The table lists lattice parameter a and bulk modulus for 10 crystals of space group Pmm2 that contain rhodium, calculated with MACE-MPA-0 in MACE.

```
crystal       a (Å)  bulk modulus (GPa)
Rh5Re3        2.740              317.83
Ta3Co5Rh2Ru2  3.773              260.86
Co2NiRh       2.592              219.09
Co3Rh         2.601              209.53
Co5Rh         2.575              206.61
Co6NiRh       2.561              205.61
Al4Ni2RhIr    2.967              194.77
AlCuRh2       2.803              182.78
AlNiCuRh      2.729              162.69
Ti2Al3Rh      3.921              138.05
```

The bulk modulus does not follow the lattice parameter a in any clear way. Lattice parameter a barely separates Rh5Re3 from AlNiCuRh (2.740 Å, 2.729 Å). Bulk modulus does: 317.83 GPa against 162.69 GPa.